Crystals that contain caesium compared by Young's modulus and elastic constant C33

For 11 crystals that contain caesium, the Young's modulus and elastic constant C33 shown below come from calculations with SevenNet-0, run in SevenNet.

```
crystal     structure  Young's modulus (GPa)  C33 (GPa)
CsLaGe2O6      P4/mmm                 220.89        243
CsTlPb2F6          R3                  25.86         31
CsRb3H2Br2     I4/mmm                  35.40         59
CsMgBr3          R-3m                  19.13         38
Cs2ClF           R-3m                  18.18         24
CsKHfH6O6          R3                  22.95         42
Cs2Ga2SO3        R-3m                  58.00         82
CsNaBeF4         P6_3                  25.20         42
Cs2LiFeF6       P-3m1                  18.95         61
CsKGeH6O6          R3                  16.90         26
CsRbCl2O6         R3m                  13.40         12
```

By and large, the higher the elastic constant C33, the higher the Young's modulus. Not every pair fits. With an elastic constant C33 of 61 GPa, Cs2LiFeF6 is ahead of CsTlPb2F6 at 31 GPa, but its Young's modulus of 18.95 GPa is lower than the 25.86 GPa of CsTlPb2F6. CsLaGe2O6 tops the list for Young's modulus with 220.89 GPa, while CsRbCl2O6 comes last with 13.40 GPa.